## Results for films with (010) faces: ionisation energy, band gap and electron affinity

Scope: 11 films with (010) faces. Quantities: ionisation energy, band gap and electron affinity. All were calculated with PBE in VASP 6.6.1. Structures were not relaxed in these runs. They had been relaxed earlier with LDA.

| crystal | crystal structure | film | ionisation energy (eV) | band gap (eV) | electron affinity (eV) |
|---|---|---|---|---|---|
| ZrO2(010) | P2_1/c | 10.4 Å | 3.5 | 1.919 | 1.559 |
| Sc2TiSiO7(010) | Cm | 4.3 Å | 5.3 | 3.299 | 1.999 |
| ScInN2(010) | Pmmn | 9.0 Å | 4.0 | 1.524 | 2.503 |
| MgZn2S3(010) | Cm | 5.7 Å | 5.7 | 2.701 | 3.035 |
| GaAlAs2(010) | Cm | 9.9 Å | 5.3 | 1.383 | 3.877 |
| Ge5Te4S(010) | Cm | 6.1 Å | 4.6 | 0.406 | 4.225 |
| Ta2O5(010) | Cmmm | 12.9 Å | 5.5 | 0.984 | 4.561 |
| HfTiO4(010) | Pc | 14.7 Å | 7.3 | 2.693 | 4.616 |
| Ge2SiN4(010) | P2_1/m | 7.5 Å | 5.8 | 1.017 | 4.816 |
| SnSiO4(010) | Cmmm | 15.9 Å | 7.0 | 1.720 | 5.327 |
| TiSiO4(010) | Cmmm | 6.2 Å | 7.7 | 1.490 | 6.213 |

- In most cases, a higher ionisation energy goes with a larger electron affinity.
- The trend fails for MgZn2S3(010) and Ge5Te4S(010). Of the two, MgZn2S3(010) has the higher ionisation energy, at 5.7 eV against 4.6 eV. Yet its electron affinity of 3.035 eV is smaller than the 4.225 eV of Ge5Te4S(010).
- For crystals that contain titanium (3 of them), the average ionisation energy is 6.8 eV. For the others it is 5.2 eV.